Crystals of space group I4/mmm: calculated volume per atom and formation energy

We report the volume per atom and formation energy of 10 crystals of space group I4/mmm, calculated at the PBEsol level with VASP.

```json
[
  {"crystal": "Hf4Sb4C", "volume per atom (Å³)": 29.11, "formation energy (eV/atom)": 0.1590},
  {"crystal": "ScAl2InAs4", "volume per atom (Å³)": 20.07, "formation energy (eV/atom)": -0.3629},
  {"crystal": "Ge5Se4O", "volume per atom (Å³)": 20.05, "formation energy (eV/atom)": -0.2489},
  {"crystal": "Pt3Rh5", "volume per atom (Å³)": 14.05, "formation energy (eV/atom)": -0.0145},
  {"crystal": "RuSi2", "volume per atom (Å³)": 12.95, "formation energy (eV/atom)": -0.3175},
  {"crystal": "Nd2FeO4", "volume per atom (Å³)": 12.85, "formation energy (eV/atom)": -2.7401},
  {"crystal": "Sr3Rh2O7", "volume per atom (Å³)": 12.84, "formation energy (eV/atom)": -1.9207},
  {"crystal": "TiAl4Co6Mo", "volume per atom (Å³)": 11.68, "formation energy (eV/atom)": -0.4665},
  {"crystal": "HfSn2O6", "volume per atom (Å³)": 10.85, "formation energy (eV/atom)": -2.2204},
  {"crystal": "HfTi3H8", "volume per atom (Å³)": 7.36, "formation energy (eV/atom)": -0.5900}
]
```

Values of the formation energy range from −2.7401 eV/atom for Nd2FeO4 to 0.1590 eV/atom for Hf4Sb4C. A higher formation energy is, for the most part, accompanied by a larger volume per atom. HfTi3H8 and Nd2FeO4 run counter to this tendency. The formation energy of HfTi3H8 (−0.5900 eV/atom) exceeds that of Nd2FeO4 (−2.7401 eV/atom), whereas the volume per atom of HfTi3H8 (7.36 Å³) is smaller than that of Nd2FeO4 (12.85 Å³). Among the 4 crystals that contain oxygen, the mean formation energy is −1.7825 eV/atom. The remaining crystals have a mean of −0.2654 eV/atom.